The table below lists 12 zirconium vacancies in crystals that contain oxygen with their defect formation energy, maximum gap near the Fermi level and maximum atomic spin moment. All values were calculated with PBE in VASP.

| crystal | crystal structure | defect | defect formation energy (eV) | max. gap near the Fermi level (eV) | max. spin moment of an atom (μB) |
|---|---|---|---|---|---|
| Zr2HfTiO8 | Pm | Zr vacancy (site 1 of 2), cell of 23 atoms | 13.702 | 2.13 | 0.79 |
| ZrCd2O4 | spinel | Zr vacancy, cell of 27 atoms | 14.368 | 1.57 | 0.64 |
| ZrO2 | Pbcn | Zr vacancy, cell of 23 atoms | 16.809 | 3.70 | 0.61 |
| ZrHfO4 | P-4m2 | Zr vacancy, cell of 23 atoms | 15.928 | 3.27 | 0.57 |
| Zr3HfO8 | P-4m2 | Zr vacancy (site 1 of 2), cell of 47 atoms | 15.928 | 3.40 | 0.56 |
| Li2ZrTeO6 | R3 | Zr vacancy, cell of 39 atoms | 15.591 | 2.10 | 0.50 |
| Ba2ZrO4 | I4/mmm | Zr vacancy, cell of 34 atoms | 15.306 | 3.54 | 0.48 |
| ZrSiO4 | I4_1/a | Zr vacancy, cell of 23 atoms | 16.343 | 3.58 | 0.47 |
| Zr2SiGeO8 | I-4 | Zr vacancy (site 2 of 2), cell of 23 atoms | 16.556 | 3.54 | 0.46 |
| Sr2ZrSnO6 | I4/m | Zr vacancy, cell of 39 atoms | 16.243 | 3.89 | 0.39 |
| ZrHfSi2O8 | I-4 | Zr vacancy, cell of 59 atoms | 16.063 | 3.68 | 0.38 |
| Ba2ZrSnO6 | P4/mmm | Zr vacancy, cell of 39 atoms | 15.652 | 3.12 | 0.38 |

On the whole, a higher defect formation energy goes with a larger maximum gap near the Fermi level in this table. Expect some exceptions. Not every pair follows this. For the Zr vacancy in ZrHfO4 the defect formation energy is 15.928 eV and the maximum gap near the Fermi level is 3.27 eV. For the Zr vacancy in Ba2ZrO4 they are 15.306 eV and 3.54 eV. So the higher defect formation energy here comes with the smaller maximum gap near the Fermi level. The Zr vacancy in Sr2ZrSnO6 comes out on top in maximum gap near the Fermi level, at 3.89 eV, while the Zr vacancy in ZrCd2O4 sits at the bottom with 1.57 eV. The Zr vacancy in Li2ZrTeO6 and the Zr vacancy in Ba2ZrSnO6 have nearly the same defect formation energy (15.591 eV and 15.652 eV), but their maximum gap near the Fermi level differs clearly: 2.10 eV against 3.12 eV.